### Computed mean nearest-neighbour distance, formation energy and band gap for crystals that contain gallium

Here are the mean nearest-neighbour distance, formation energy and band gap I calculated for 8 crystals that contain gallium, using PBEsol as implemented in VASP. With PBEsol, calculated band gaps usually come out smaller than measured values.

| crystal | structure | mean nearest-neighbour distance (Å) | formation energy (eV/atom) | band gap (eV) |
|---|---|---|---|---|
| Ga2In5Ag3Au2 | Cm | 2.736 | −0.0177 | 0.00 |
| ScGaN2 | P-3m1 | 2.169 | −1.1143 | 0.45 |
| GaSiCN | P3m1 | 1.856 | −0.4855 | 2.85 |
| GaCoCuSb | Pmc2_1 | 2.436 | −0.0742 | 0.00 |
| GaBP2 | P3m1 | 2.074 | −0.1491 | 0.24 |
| GaIn3Te4 | I422 | 2.987 | −0.2133 | 0.00 |
| Al3Ga2P5 | Cm | 2.361 | −0.5031 | 1.46 |
| Ga5Sb2As2P | R3m | 2.464 | −0.2021 | 0.00 |

The band gap and the mean nearest-neighbour distance broadly run against each other here, so that a larger band gap usually comes with a smaller mean nearest-neighbour distance. Not every pair fits, though. Al3Ga2P5 has a band gap of 1.46 eV and GaBP2 one of 0.24 eV, so Al3Ga2P5 is the one with the larger band gap, and still its mean nearest-neighbour distance of 2.361 Å is larger than the 2.074 Å of GaBP2.